# A table of band gaps for crystals of four elements

We calculated the band gaps of 13 crystals of four elements with G0W0@PBEsol, using VASP, and collected the results in the table below. Before the calculations, each structure was relaxed with PBEsol. The mean atomic mass is not a calculated result. It follows from the formula.

| crystal | mean atomic mass (u) | band gap (eV) |
|---|---|---|
| Li4VInO6 (Cm) | 24 | 5.1 |
| ZrSiGe2O8 (P2/m) | 33 | 3.6 |
| KLaTiO4 (I4mm) | 41 | 3.9 |
| ScGaIn2O6 (R3) | 44 | 3.8 |
| ScGaAsP (R3m) | 55 | 1.4 |
| NaGa2AgSe4 (I-4) | 73 | 1.9 |
| Al2InSbAs2 (Imm2) | 73 | 1.2 |
| Al2GaSb2As (I-4m2) | 74 | 1.0 |
| ScTlSeS (P2/m) | 90 | 1.0 |
| CaY2Te2Se2 (P2/m) | 90 | 1.9 |
| AlInTl2Se4 (I-42m) | 108 | 1.1 |
| MgCdHgTe3 (P3m1) | 120 | 0.8 |
| Hf4CoIr3Sb4 (P-43m) | 153 | 1.4 |

The range of band gap runs from 0.8 eV for MgCdHgTe3 up to 5.1 eV for Li4VInO6. Ordering the crystals by rising band gap puts them roughly in order of falling mean atomic mass. Compare Hf4CoIr3Sb4 and Al2GaSb2As. The band gap is 1.4 eV for Hf4CoIr3Sb4 and 1.0 eV for Al2GaSb2As, so Hf4CoIr3Sb4 has the larger band gap. Still, its mean atomic mass of 153 u is higher than the 74 u of Al2GaSb2As. Here is a further case. Al2InSbAs2 has a band gap of 1.2 eV and a mean atomic mass of 73 u. CaY2Te2Se2 has a larger band gap of 1.9 eV, yet its mean atomic mass is higher, at 90 u. The mean band gap is 4.1 eV among the 4 crystals that contain oxygen and 1.3 eV among the others. A calculation like this says nothing about whether each crystal can be made. A few of them are known only on paper.